**Computed maximum zone-centre phonon frequency without LO shift, transverse speed of sound and shear modulus for a set of crystals that contain silicon**

Using MACE-MPA-0 as implemented in MACE, we computed the maximum zone-centre phonon frequency without LO shift, transverse speed of sound and shear modulus of 11 crystals that contain silicon, and the table shows them side by side. Unlike the other columns, the mean atomic mass comes straight from the formula rather than from the calculations.

```
crystal       structure  max. phonon at Γ, no LO shift (cm⁻¹)  transverse speed of sound (km/s)  shear modulus (GPa)  mean atomic mass (u)
VW2Si6             Immm                                391.20                               4.5                  166                  65.2
Ta3Nb3Si4          Amm2                                415.61                               3.6                  127                  93.4
HfWSi4             F222                                342.63                               3.5                  111                  79.1
TaIr2MoSi2       Pmn2_1                                374.86                               2.6                   91                 119.6
PdIrSi2          Pmn2_1                                375.63                               2.8                   77                  88.7
Ni4Pt4Si5Ge3         Pm                                411.87                               2.5                   62                  85.8
ZrNbSiC             R3m                                467.24                               3.2                   61                  56.1
Ta2SiC             Pmm2                                385.66                               2.1                   52                 100.5
Si2Ge2SnC          P3m1                                572.98                               2.7                   34                  55.4
BaZrSi2            Amm2                                321.76                               2.4                   27                  71.2
SnSiO4           C222_1                                990.04                               2.5                   20                  35.1
```

Ta2SiC has the lowest transverse speed of sound in the set, 2.1 km/s, while that of VW2Si6 is the highest, at 4.5 km/s. Crystals with a higher shear modulus tend to have a higher transverse speed of sound as well. One pair that goes against it is TaIr2MoSi2 and ZrNbSiC. Although TaIr2MoSi2 has the higher shear modulus, 91 GPa compared with 61 GPa, its transverse speed of sound of 2.6 km/s is lower than the 3.2 km/s of ZrNbSiC.